Table of change in volume per atom and distance to the site's neighbours: niobium-doped crystals

For 14 niobium-doped crystals, the change in volume per atom and distance to the site's neighbours were calculated with r2SCAN using VASP, and the table gives the results.

```json
[
  {"crystal": "RuO2", "crystal structure": "P4_2/mnm", "defect": "Nb-doped, cell of 24 atoms", "change in volume (%)": 2.009, "mean distance to neighbours (Å)": 1.9847},
  {"crystal": "TiMo7", "crystal structure": "Cmmm", "defect": "Nb-doped, cell of 32 atoms", "change in volume (%)": 0.443, "mean distance to neighbours (Å)": 2.7404},
  {"crystal": "WMo3N4", "crystal structure": "P-3m1", "defect": "Nb-doped, cell of 32 atoms", "change in volume (%)": 0.348, "mean distance to neighbours (Å)": 2.2372},
  {"crystal": "Cs2TaCl6", "crystal structure": "Fm-3m", "defect": "Nb-doped, cell of 36 atoms", "change in volume (%)": 0.102, "mean distance to neighbours (Å)": 2.4434},
  {"crystal": "ScIr2", "crystal structure": "cubic Laves", "defect": "Nb-doped, cell of 24 atoms", "change in volume (%)": -0.472, "mean distance to neighbours (Å)": 3.0570},
  {"crystal": "HfTi2CN2", "crystal structure": "P3m1", "defect": "Nb-doped, cell of 24 atoms", "change in volume (%)": -0.781, "mean distance to neighbours (Å)": 2.2275},
  {"crystal": "TiS2", "crystal structure": "I4_1/amd", "defect": "Nb-doped, cell of 24 atoms", "change in volume (%)": 0.395, "mean distance to neighbours (Å)": 2.4564},
  {"crystal": "HfB2", "crystal structure": "P6/mmm", "defect": "Nb-doped, cell of 24 atoms", "change in volume (%)": -0.888, "mean distance to neighbours (Å)": 2.4937},
  {"crystal": "TaV2", "crystal structure": "cubic Laves", "defect": "Nb-doped, cell of 24 atoms", "change in volume (%)": 0.105, "mean distance to neighbours (Å)": 2.9891},
  {"crystal": "Au5Sn", "crystal structure": "R32", "defect": "Nb-doped, cell of 24 atoms", "change in volume (%)": 0.165, "mean distance to neighbours (Å)": 2.9347},
  {"crystal": "PtWMo2", "crystal structure": "Amm2", "defect": "Nb-doped, cell of 32 atoms", "change in volume (%)": 0.482, "mean distance to neighbours (Å)": 2.8395},
  {"crystal": "Cu", "crystal structure": "fcc", "defect": "Nb-doped, cell of 27 atoms", "change in volume (%)": 2.845, "mean distance to neighbours (Å)": 2.5935},
  {"crystal": "Sr3Sn2O7", "crystal structure": "Cmcm", "defect": "Nb-doped, cell of 24 atoms", "change in volume (%)": 0.306, "mean distance to neighbours (Å)": 2.0441},
  {"crystal": "TaW3Si8", "crystal structure": "P4/mmm", "defect": "Nb-doped, cell of 24 atoms", "change in volume (%)": 1.071, "mean distance to neighbours (Å)": 2.6660}
]
```

Of all entries, Nb-doped Cu reaches the largest change in volume per atom (2.845 %) and Nb-doped HfB2 the smallest (-0.888 %). In this table, the distance to the site's neighbours and the change in volume per atom show no clear relation.